**Cadmium interstitials: maximum shift of a host atom and defect formation energy**

The table below gives the maximum shift of a host atom and defect formation energy of 8 cadmium interstitials, as calculated with MACE-MPA-0+D3(BJ) in MACE.

| crystal | crystal structure | defect | max. shift of a host atom (Å) | defect formation energy (eV) |
|---|---|---|---|---|
| ZnIn4CdO8 | F-43m | Cd interstitial, cell of 29 atoms | 1.700 | 2.6 |
| Cd2I3Cl | R-3m | Cd interstitial, cell of 25 atoms | 0.260 | 1.0 |
| MgCd3Se2S2 | Cmm2 | Cd interstitial, cell of 33 atoms | 0.231 | 2.1 |
| CdH2O2 | P-3m1 | Cd interstitial, +1% biaxial strain in the (0001) plane, cell of 46 atoms | 2.062 | 2.3 |
| Cd3HgSeS3 | P3m1 | Cd interstitial, cell of 33 atoms | 2.720 | 1.0 |
| CdS | zinc blende | Cd interstitial, cell of 33 atoms | 0.176 | 2.0 |
| Zn2CdO3 | Cmc2_1 | Cd interstitial, cell of 25 atoms | 1.975 | 3.3 |
| Zn3Cd2S5 | R3m | Cd interstitial, cell of 31 atoms | 0.295 | 2.6 |

The 3 crystals that contain zinc have a mean defect formation energy of 2.8 eV, while the remaining crystals have a mean of 1.7 eV. For the crystals listed, knowledge of the maximum shift of a host atom gives little indication of the defect formation energy.

The energies given here are for neutral defects and assume exchange of atoms with the pure elements.